The following table contains 11 crystals of space group P-3m1. For each, the Poisson's ratio and elastic constant C44 were computed with rVV10 in the unnamed plane-wave code.

```
crystal	Poisson's ratio	C44 (GPa)
Co2CCl2	0.36	7
YI	0.33	7
NbSn3S8	0.29	8
ZrSn3Se8	0.28	9
SbTe	0.25	31
Ge2Sb2Se5	0.24	29
TaNb3S8	0.24	14
WMoSe4	0.24	14
Hf3MoS8	0.23	12
WMoTe4	0.22	17
MgH2O2	0.21	27
```

No crystal in the table exceeds the Poisson's ratio of Co2CCl2, which is 0.36, and none falls below that of MgH2O2, which is 0.21. There is a general tendency for the elastic constant C44 to be lower in crystals with a higher Poisson's ratio. One departure from the trend concerns SbTe and Hf3MoS8. With a Poisson's ratio of 0.25, SbTe lies above Hf3MoS8 at 0.23, but its elastic constant C44, 31 GPa, is higher than that of Hf3MoS8, 12 GPa.